The table lists the densities of states near the Fermi level of 18 crystals of space group P3m1, calculated with AM05 in SIESTA. All structures were first relaxed with PBEsol, a method other than the one used here. The calculations do not provide the mean atomic mass. It is obtained from the formula of each crystal.

\begin{tabular}{lrr}
\hline
crystal & mean atomic mass (u) & DOS within 0.2 eV of the Fermi level (states/eV per atom) \\
\hline
GePb & 139.91 & 0.40 \\
CuAgAuSn & 121.77 & 0.34 \\
GeSnPb3C3 & 106.12 & 0.15 \\
TaNbN & 95.95 & 0.37 \\
GeSn & 95.67 & 0.09 \\
Ga2InSb2As & 95.45 & 0.07 \\
GaInSbAs & 95.31 & 0.10 \\
NiPtGe3 & 94.33 & 0.48 \\
Ga2InSb2N & 85.30 & 0.26 \\
ZrHfWN3 & 82.60 & 0.41 \\
ZrHfTaN3 & 82.11 & 0.34 \\
Ga3Sb2P & 80.61 & 0.04 \\
ZrHfTiN3 & 59.93 & 0.33 \\
AlWN2 & 59.71 & 0.67 \\
SnGeSiC & 57.86 & 0.05 \\
Al3CoNiCu & 43.69 & 0.41 \\
Si3Ge2C & 40.25 & 0.13 \\
Si3GeSnC3 & 38.95 & 0.14 \\
\hline
\end{tabular}

- Across the table, the density of states near the Fermi level spans from 0.04 states/eV per atom for Ga3Sb2P up to 0.67 states/eV per atom for AlWN2.
- For these crystals, knowing the mean atomic mass says little about the density of states near the Fermi level.
- Separating the 6 crystals that contain nitrogen from the rest gives mean density of states near the Fermi level values of 0.40 states/eV per atom and 0.20 states/eV per atom, respectively.